We calculated maximum gap near the Fermi level and maximum atomic spin moment for 12 point defects in crystals that contain calcium with PBEsol, running Quantum ESPRESSO 7.5. The values follow.

```
crystal    crystal structure                                                                defect  max. gap near the Fermi level (eV)  max. spin moment of an atom (μB)
CaPdF6                   R-3                                            La-doped, cell of 32 atoms                               1.507                             0.186
Ca2IN                   R-3m                                           I vacancy, cell of 27 atoms                               1.557                             0.015
Ca2AsCl                 P3m1  Ag-doped, +1.5% biaxial strain in the (0001) plane, cell of 36 atoms                               1.610                             0.082
CaGeN2                 I-42d                                            Sb-doped, cell of 32 atoms                               1.748                             0.117
Ca3PI3                I4_132                                            Se-doped, cell of 28 atoms                               1.778                             0.190
CaB2H8                P4_2/m                                                              12.5% Zn                               1.978                             0.119
Sr2CaTeO6             P2_1/c                                                               4.17% N                               2.236                             0.576
CaMgO4                P2_1/c                                          Ca vacancy, cell of 23 atoms                               2.632                             0.172
CaCl2                   Pnnm                                                                 25% S                               3.343                             0.636
CaMgO2                  R-3m                                          Mg vacancy, cell of 27 atoms                               4.633                             0.224
CaLi2SiO4              I-42m                                   Ca-on-Li antisite, cell of 32 atoms                               5.003                             0.102
CaF2                fluorite                                           F vacancy, cell of 23 atoms                               5.423                             0.030
```

The largest maximum atomic spin moment is that of CaCl2 with 25% S, at 0.636 μB, and the smallest is that of the I vacancy in Ca2IN, at 0.015 μB. Across these crystals, maximum atomic spin moment and maximum gap near the Fermi level appear unrelated.